The table gives band gaps of 7 crystals of space group Cm. These are calculated values, obtained with r2SCAN in VASP. The crystal structures were relaxed beforehand with PBE+D3(BJ). The calculations do not give the mean atomic mass. The formula fixes it.

\begin{tabular}{lrr}
\hline
crystal & band gap (eV) & mean atomic mass (u) \\
\hline
InCuI3Br & 0.36 & 106.5 \\
Sn2Te2SeS & 0.00 & 100.6 \\
ReMoSe4 & 0.00 & 99.7 \\
GaCuI3Br & 0.00 & 99.0 \\
AlCuI3Br & 0.87 & 91.9 \\
Hf3Se2S4 & 0.97 & 91.3 \\
VInN2Cl2 & 1.61 & 44.1 \\
\hline
\end{tabular}

The series AlCuI3Br 0.87 eV, GaCuI3Br 0.00 eV, InCuI3Br 0.36 eV replaces one element by the next one down its group. The band gap rises at some steps and falls at others. Crystals with a higher mean atomic mass mostly have a smaller band gap. An exception: InCuI3Br has a higher mean atomic mass than ReMoSe4 (106.5 u, 99.7 u), but a larger band gap (0.36 eV, 0.00 eV). Not every crystal here is known to be possible to make. Some exist only on paper. Calculations of this kind do not settle that.